### The bulk modulus, Young's modulus and density of crystals of three elements

I ran PET-OMat-S calculations in UPET for 11 crystals of three elements, and the table gives the bulk modulus, Young's modulus and density that came out of them.

| crystal | structure | bulk modulus (GPa) | Young's modulus (GPa) | density (g/cm³) |
|---|---|---|---|---|
| Sc3MnS4 | Pm-3m | 93 | 109 | 3.748 |
| Ca3SiTe | P-6m2 | 35 | 36 | 3.004 |
| CrCoGe2 | P2_1 | 140 | 188 | 8.064 |
| Ni4WMo | C2/m | 231 | 265 | 11.541 |
| TiTaSi4 | F222 | 160 | 281 | 6.535 |
| KLaCl4 | R-3m | 22 | 27 | 2.855 |
| ZrTiAs2 | P3m1 | 116 | 165 | 6.305 |
| Ni2SeS | P-3m1 | 118 | 43 | 6.582 |
| Ta3W4Mo | Pm | 239 | 246 | 16.612 |
| CoIrW6 | Pm-3 | 280 | 299 | 18.233 |
| Si4GeC3 | P-4m2 | 152 | 206 | 3.649 |

The density ranges from 2.855 g/cm³ for KLaCl4 to 18.233 g/cm³ for CoIrW6. A higher bulk modulus usually goes with a higher density here. The tendency does not hold for TiTaSi4 and CrCoGe2. The bulk modulus of TiTaSi4 is 160 GPa and that of CrCoGe2 is 140 GPa, but the density of TiTaSi4, 6.535 g/cm³, is lower than the 8.064 g/cm³ of CrCoGe2.